## Computed mean nearest-neighbour distance, Debye temperature and longitudinal speed of sound across crystals of space group Pmmm

Calculated with PBEsol in CP2K 2026.2, the mean nearest-neighbour distance, Debye temperature and longitudinal speed of sound of 8 crystals of space group Pmmm are collected in the table below.

| crystal | mean nearest-neighbour distance (Å) | elastic Debye temperature (K) | longitudinal speed of sound (km/s) |
|---|---|---|---|
| Si2GeSnO8 | 1.8372 | 771 | 8.60 |
| Ti2TaVSi4 | 2.5355 | 462 | 6.34 |
| NbCoIrRu | 2.6698 | 477 | 6.17 |
| TaCoIrRu | 2.6661 | 442 | 5.72 |
| Pb4SeS3 | 3.0017 | 224 | 3.60 |
| Pb4TeSeS2 | 3.0643 | 206 | 3.40 |
| Pb4Te2SeS | 3.1472 | 198 | 3.29 |
| Pb4Te3Se | 3.1918 | 191 | 3.21 |

Of all entries, Pb4Te3Se reaches the largest mean nearest-neighbour distance (3.1918 Å) and Si2GeSnO8 the smallest (1.8372 Å). In most pairs, the crystal with the higher longitudinal speed of sound has the smaller mean nearest-neighbour distance. Compare NbCoIrRu with TaCoIrRu: the longitudinal speed of sound is 6.17 km/s against 5.72 km/s, while the mean nearest-neighbour distance is 2.6698 Å against 2.6661 Å, so NbCoIrRu has the larger mean nearest-neighbour distance despite the higher longitudinal speed of sound.